# Crystals of space group Amm2, densities of states near the Fermi level

Values for densities of states near the Fermi level of 11 crystals of space group Amm2 come from r2SCAN+rVV10 calculations run in VASP 6.6.1. Geometries come from an earlier relaxation with rev-vdW-DF2. The mean atomic mass needs no calculation, just the formula.

| crystal | DOS within 0.2 eV of the Fermi level (states/eV per atom) | mean atomic mass (u) |
|---|---|---|
| NiCuO4 | 0.514 | 31 |
| ScBN2 | 0.052 | 21 |
| CdPbSeS | 0.079 | 108 |
| Hg2SeS | 0.325 | 128 |
| LiSn2C4 | 0.242 | 42 |
| WMoSe6 | 0.417 | 94 |
| Ca2Zr2Te3Se3 | 0.200 | 88 |
| Ru2Br3Cl3 | 0.687 | 69 |
| ZnPbSeS | 0.208 | 96 |
| ReWO6 | 0.253 | 58 |
| ZnNiN2Cl2 | 0.397 | 37 |

Ru2Br3Cl3 tops the table in density of states near the Fermi level with 0.687 states/eV per atom, while ScBN2 sits at the bottom with 0.052 states/eV per atom. In this set, the mean atomic mass shows no clear trend with the density of states near the Fermi level.